Films with (110) faces: electron affinity and ionisation energy

Here we collect 11 films with (110) faces together with their electron affinity and ionisation energy. Every value was calculated with PW91, using SIESTA. We did not relax the structures with the same method: that step had already been done with PBE.

```
crystal,crystal structure,film,electron affinity (eV),ionisation energy (eV)
NbBO4(110),I4_1/amd,8.9 Å,5.266,7.80
Lu2Si2O7(110),C2/m,5.3 Å,2.683,6.28
AlP(110),zinc blende,11.7 Å,4.339,5.61
SiGe(110),zinc blende,"4.0 Å, H-capped",2.790,5.05
Ge(110),Ia-3,"5.0 Å, H-capped",3.488,4.88
InAs(110),zinc blende,19.6 Å,4.450,4.78
GaSb(110),zinc blende,17.6 Å,3.952,4.37
CsKTe3(110),Cmc2_1,20.8 Å,3.622,4.17
Rb2KCrF6(110),Fm-3m,9.5 Å,2.225,4.17
InBi(110),zinc blende,9.7 Å,3.787,4.02
HfPtSi(110),half-Heusler,10.8 Å,3.648,3.78
```

The electron affinity is largest for NbBO4(110), at 5.266 eV, and smallest for Rb2KCrF6(110), at 2.225 eV. We find no clear connection between the electron affinity and the ionisation energy of these crystals. The mean electron affinity is 3.040 eV for the 3 crystals that contain silicon and 3.891 eV for all the others.